Values of volume per atom and density in crystals that contain selenium

The volume per atom and density in this table rest on calculations with PBE in VASP 6.6.1 and cover 9 crystals that contain selenium. The calculations do not produce the mean atomic mass. The formula alone determines it.

```
crystal       structure  mean atomic mass (u)  volume per atom (Å³)  density (g/cm³)
Cd3Te2Se             Cm                 111.9                  34.0             5.46
BaPbSe2          P4/mmm                 125.6                  33.6             6.21
Sn2Pb3SeS4          R3m                 106.6                  26.8             6.60
In2Ag2SeS3           C2                  77.6                  26.1             4.94
NaSc2AgTeSe3       Pmmm                  73.2                  23.0             5.27
Zn3Te2Se          P-3m1                  88.4                  22.5             6.53
ZnCd3Se2S2       I4/mmm                  78.1                  21.3             6.09
Ni2Pd2Te2SeS       P3m1                  87.1                  18.3             7.90
Y2SeO2           I4/mmm                  57.8                  17.9             5.36
```

The table places Cd3Te2Se at the top in volume per atom with 34.0 Å³ and Y2SeO2 at the bottom with 17.9 Å³. A higher mean atomic mass generally goes along with a larger volume per atom in this table, although the trend is not strict. Against the trend, the volume per atom of Ni2Pd2Te2SeS is smaller than that of NaSc2AgTeSe3, 18.3 Å³ against 23.0 Å³, although its mean atomic mass is higher, 87.1 u against 73.2 u.